## Crystals of space group P4/mmm, calculated Young's modulus, density, minimum optical phonon frequency and elastic constant C44

UPET calculations with PET-OMat-S gave the Young's modulus, density, minimum optical phonon frequency and elastic constant C44 of the 16 crystals of space group P4/mmm set out in the table.

| crystal | Young's modulus (GPa) | density (g/cm³) | min. optical phonon at Γ (cm⁻¹) | C44 (GPa) |
|---|---|---|---|---|
| TaNbP2 | 192.6 | 8.54 | −157.62 | 42.26 |
| LaVSO2 | 141.6 | 5.45 | −190.09 | 23.67 |
| ZrTiN2 | 343.5 | 6.29 | 216.36 | 109.47 |
| Al4Ni2CuAg | 120.2 | 6.18 | 74.89 | 81.29 |
| MoTeO6 | 319.3 | 4.77 | −321.58 | 90.10 |
| NiRu | 282.4 | 10.76 | 180.32 | 170.00 |
| V2FePd | 171.9 | 8.44 | 102.74 | 78.30 |
| Co9Ni2Pt | 242.0 | 10.34 | 94.68 | 140.48 |
| Al3Co2Ag | 164.9 | 6.40 | 70.72 | 71.83 |
| Al6CoPtIr4 | 238.9 | 12.09 | 45.33 | 108.01 |
| MnFe2CoPt2 | 182.5 | 12.65 | 61.14 | 90.55 |
| Sr2MnOsO6 | 146.7 | 6.73 | −119.10 | 70.62 |
| Ba2TaRuO6 | 222.0 | 7.87 | 92.41 | 80.94 |
| ZrVC2 | 399.5 | 6.21 | 203.29 | 151.99 |
| MnFe2Pt3 | 197.0 | 14.56 | 61.24 | 95.17 |
| TiCrC2 | 366.9 | 5.48 | 188.12 | 135.17 |

Of the crystals listed, ZrVC2 has the highest Young's modulus, at 399.5 GPa, whilst Al4Ni2CuAg has the lowest, at 120.2 GPa. On the whole, crystals with a higher elastic constant C44 also have a higher Young's modulus. The tendency is not without exceptions. It does not hold for Al4Ni2CuAg against TaNbP2: elastic constant C44 81.29 GPa against 42.26 GPa, but Young's modulus 120.2 GPa against 192.6 GPa, so the Young's modulus of Al4Ni2CuAg is lower. In the table below, any negative phonon frequency is an imaginary one. Where one appears, the structure is not stable as it stands.